### Mean nearest-neighbour distance and surface energy computed for a set of films with (010) faces

The table below lists the mean nearest-neighbour distance and surface energy of 16 films with (010) faces, all calculated with PET-OMat-S in UPET.

```
crystal           crystal structure    film  mean nearest-neighbour distance (Å)  surface energy (J/m²)
Al2In3SbAs4(010)                 Cm   4.3 Å                                2.537                   0.41
Ca2Ge(010)                     Pnma   4.8 Å                                2.932                   0.50
MgFeF4(010)                    Cmmm  10.2 Å                                1.998                   0.63
GaAu(010)                      Pnma   3.7 Å                                2.639                   0.66
Al2GaAs2P(010)                 Imm2  12.0 Å                                2.406                   0.73
ZrHfWN3(010)                   Imm2   8.9 Å                                2.188                   0.97
TiSi(010)                      Cmmm   8.3 Å                                2.639                   1.03
Si6GeC(010)                      Cm   5.6 Å                                2.104                   1.22
NiGe(010)                      Pnma   5.1 Å                                2.341                   1.33
NaAlO2(010)                  Pna2_1   3.5 Å                                1.840                   1.36
Ni2SiGe(010)                 Pmn2_1  10.7 Å                                2.329                   1.54
ZrPtSi2(010)                 Pmn2_1  11.6 Å                                2.523                   1.65
WMoSi4(010)                    Cmmm   7.8 Å                                2.546                   2.19
CoNiPt(010)                    Imm2   7.3 Å                                2.511                   2.27
Pd2Ir(010)                     Cmmm  11.6 Å                                2.706                   2.31
WMo(010)                       Cmme   6.7 Å                                2.678                   3.02
```

Plotting the surface energy against the mean nearest-neighbour distance for this set gives no clear pattern. No crystal in the table has a mean nearest-neighbour distance above that of Ca2Ge(010) (2.932 Å) or below that of NaAlO2(010) (1.840 Å).